Calculations with MACE-MPA-0 in MACE 0.3.16 provide the volume per atom and formation energy of the 15 crystals that contain potassium compiled below.

| crystal | structure | volume per atom (Å³) | formation energy (eV/atom) |
|---|---|---|---|
| KLuZnH6 | P3m1 | 10.08 | −0.1889 |
| KAlH4 | I-4m2 | 15.69 | −0.2165 |
| KLaBi | Imm2 | 37.30 | −0.4149 |
| K2AuBi | Cmcm | 36.76 | −0.4441 |
| KNaTe2H2 | Pm | 28.71 | −0.4820 |
| KLaBi | I4/mmm | 40.17 | −0.5769 |
| CsKINO8 | I-4m2 | 20.75 | −0.6752 |
| K2TeI6 | Fm-3m | 46.47 | −0.8983 |
| KNbS3 | R3m | 24.31 | −0.9529 |
| K4BiSbO5 | Amm2 | 23.16 | −1.4649 |
| K2Na2HCl3 | I4/mmm | 26.29 | −1.4816 |
| K2SnH6O6 | R-3 | 11.35 | −1.5036 |
| K2YAgBr6 | Fm-3m | 36.03 | −1.6528 |
| K2TaNbO6 | Pmm2 | 13.38 | −2.7071 |
| KYNb2O6 | I-42m | 12.93 | −2.7347 |

KLuZnH6 has the highest formation energy in the table (−0.1889 eV/atom), and KYNb2O6 the lowest formation energy (−2.7347 eV/atom). Sorting the crystals by formation energy does not produce any clear ordering in volume per atom.